Calculated values of densities of states near the Fermi level are reported here for 11 crystals that contain titanium. They were obtained with VASP at the r2SCAN+rVV10 level. The crystal structures had previously been relaxed with rev-vdW-DF2. Unlike the other columns, the mean atomic mass is obtained from the formula alone and not from the calculations.

| crystal | structure | DOS within 0.2 eV of the Fermi level (states/eV per atom) | mean atomic mass (u) |
|---|---|---|---|
| TiMoTe2Se2 | P-6m2 | 0.333 | 92.83 |
| TiReSe4 | P-6m2 | 0.668 | 91.66 |
| TiVPtSe6 | P3m1 | 0.371 | 85.30 |
| TiTeSe | P3m1 | 0.341 | 84.81 |
| TiPbSe2S2 | P3m1 | 0.205 | 79.52 |
| TiWSe2S2 | P3m1 | 0.294 | 75.63 |
| TiNbPb2O6 | Pmm2 | 0.249 | 65.12 |
| TiBiO3 | P4mm | 0.329 | 60.97 |
| Ti2TeCl2O | Pmm2 | 0.550 | 51.71 |
| TiPS3 | C2/m | 0.561 | 35.00 |
| TiSi2C3 | Imm2 | 0.395 | 23.34 |

Within this set, the mean atomic mass shows no systematic dependence on the density of states near the Fermi level. The density of states near the Fermi level ranges from 0.205 states/eV per atom for TiPbSe2S2 to 0.668 states/eV per atom for TiReSe4. TiMoTe2Se2 (0.333 states/eV per atom) and TiBiO3 (0.329 states/eV per atom) differ little in density of states near the Fermi level. Their mean atomic masses, 92.83 u and 60.97 u, are however clearly distinct.